### Table of mean nearest-neighbour distance, bulk modulus, Poisson's ratio and Debye temperature for crystals of space group P-6m2

The table lists mean nearest-neighbour distance, bulk modulus, Poisson's ratio and Debye temperature for 15 crystals of space group P-6m2, calculated with PET-OMat-S in UPET.

```
crystal        mean nearest-neighbour distance (Å)  bulk modulus (GPa)  Poisson's ratio  elastic Debye temperature (K)
Al2AgPdSn2                                    2.73                64.9             0.42                         155.81
LiLaAg                                        2.97                36.6             0.38                         151.89
Al3Ru3W2                                      2.69               219.8             0.37                         329.51
Ni3Ge2                                        2.37               158.3             0.36                         351.69
AlWC2                                         2.03               223.3             0.33                         472.10
Sr7Mg                                         4.09                12.1             0.33                         121.27
CoAg2Sn2                                      2.68                91.2             0.31                         260.59
FeNiIr2                                       2.56               284.0             0.31                         389.25
Li2Y2MgSn                                     2.96                39.8             0.27                         275.81
Ta2WCN2                                       2.20               333.1             0.26                         536.96
Ta4WN5                                        2.22               342.6             0.25                         550.98
MgMn6Ga3As3                                   2.55               120.3             0.25                         437.69
MgMn6Al2GaAs3                                 2.56               112.2             0.24                         455.61
MgMn6Ge5Sn                                    2.55               105.0             0.23                         412.75
Ta2Nb2VN5                                     2.20               323.9             0.23                         674.46
```

No crystal here exceeds the bulk modulus of Ta4WN5, which is 342.6 GPa, and none falls below that of Sr7Mg, which is 12.1 GPa. The Debye temperature and the bulk modulus tend to rise together: a higher Debye temperature usually comes with a higher bulk modulus. An exception appears with MgMn6Al2GaAs3 (Debye temperature 455.61 K, bulk modulus 112.2 GPa) and Al3Ru3W2 (Debye temperature 329.51 K, bulk modulus 219.8 GPa): the crystal with the higher Debye temperature, MgMn6Al2GaAs3, has the lower bulk modulus. A mean bulk modulus of 333.2 GPa holds for the 3 crystals that contain nitrogen, compared with 122.3 GPa for the others.

Calculations of this kind do not show whether all of these crystals can be made, and some of them exist only on paper.